**Films that contain tin: net spin moment per atom and density of states near the Fermi level**

For 10 films that contain tin we ran PBEsol calculations in GPAW. The table shows the resulting net spin moment per atom and density of states near the Fermi level.

```
crystal	crystal structure	film	net moment per atom (μB)	DOS within 0.2 eV of the Fermi level (states/eV per atom)
Mn3Sn2Te5(110)	–	10 Å, Sn at the surface	1.199	0.60
MnAl2FeSn2(001)	P-4m2	17.9 Å	0.342	0.71
MnRh2Sn(110)	Heusler	4.4 Å	1.099	0.75
VGeSn(010)	Fdd2	4.5 Å	0.000	0.79
MnCu2Sn(100)	Ama2	6.4 Å	0.888	0.79
GaFe6Sn(0001)	–	8 Å, Ga at the surface	1.691	0.83
CaMnSn(100)	P4/nmm	8.9 Å	1.137	0.84
ZrCo2Sn(110)	Heusler	4.4 Å	0.000	0.94
InFe4Sn3(10-11)	–	8 Å, In at the surface	1.028	1.00
VRh2Sn(100)	I4/mmm	6.0 Å	0.371	1.15
```

VRh2Sn(100) comes out on top in density of states near the Fermi level, at 1.15 states/eV per atom, while Mn3Sn2Te5(110) sits at the bottom with 0.60 states/eV per atom. We do not see any clear link between density of states near the Fermi level and net spin moment per atom for these crystals. Averaged over the 5 crystals that contain manganese, the density of states near the Fermi level is 0.74 states/eV per atom, compared with 0.94 states/eV per atom for the rest.